Summary of formation energy, mean nearest-neighbour distance and density across crystals that contain lithium

Entries: 7 crystals that contain lithium. Columns: formation energy, mean nearest-neighbour distance and density, as calculated with PBEsol in the unnamed plane-wave code. Unlike the other columns, the mean atomic mass needs no calculation: the formula fixes it.

```
crystal         structure  formation energy (eV/atom)  mean nearest-neighbour distance (Å)  density (g/cm³)  mean atomic mass (u)
LiAgO2               R-3m                     −0.6251                                 2.18            5.907                    37
Li4In2CoCu            R3m                     −0.1114                                 2.63            5.381                    47
NaLiLa2Ti4O12      I4/mmm                     −3.1131                                 2.07            4.995                    35
Li2Mg4CoAu           R-3m                     −0.1702                                 2.70            4.660                    46
LiNbBr3          P6_3/mmc                     −0.9234                                 2.50            3.526                    68
Li3Cu          Cu3Au type                      0.0666                                 2.75            2.378                    21
LiCl            rock salt                     −1.8877                                 2.53            2.168                    21
```

The mean nearest-neighbour distance ranges from 2.07 Å for NaLiLa2Ti4O12 to 2.75 Å for Li3Cu. The mean nearest-neighbour distance and the formation energy tend to rise together, with some exceptions. Not every pair follows this. For LiCl the mean nearest-neighbour distance is 2.53 Å, for LiAgO2 it is 2.18 Å, yet the formation energy of LiCl, at −1.8877 eV/atom, is lower than the −0.6251 eV/atom of LiAgO2. These calculations do not show whether all of these crystals can be made, and some exist only on paper.